I run PBE calculations in the unnamed code for 15 crystals of space group R3m, and the table shows the resulting volume per atom and shear modulus.

```
crystal,volume per atom (Å³),shear modulus (GPa)
ScZnTlO4,13.6,43
YSc3GaN5,11.8,102
GaAlSb2,30.1,29
Mg4Si3SnN8,11.9,69
NaSc3HgSbAs3,29.0,13
MgZnSe2,25.2,20
Zn4Cd3HgSe8,26.7,19
V2MnCoBi2,17.7,30
YSc3AlN5,11.5,128
YSc3InN5,12.4,118
Ga2SbAs,26.9,33
TiZnTeC,19.8,18
Si9Ge5,21.5,58
Al2CS,15.7,58
Si4PbC5,12.0,136
```

Crystals with a larger volume per atom mostly have a lower shear modulus, though not without exception. Ga2SbAs and TiZnTeC go against this: Ga2SbAs has the larger volume per atom (26.9 Å³ against 19.8 Å³), yet its shear modulus is higher, 33 GPa against 18 GPa. GaAlSb2 and Zn4Cd3HgSe8 break the trend too: GaAlSb2 has the larger volume per atom (30.1 Å³ against 26.7 Å³), yet its shear modulus of 29 GPa is higher than the 19 GPa of Zn4Cd3HgSe8.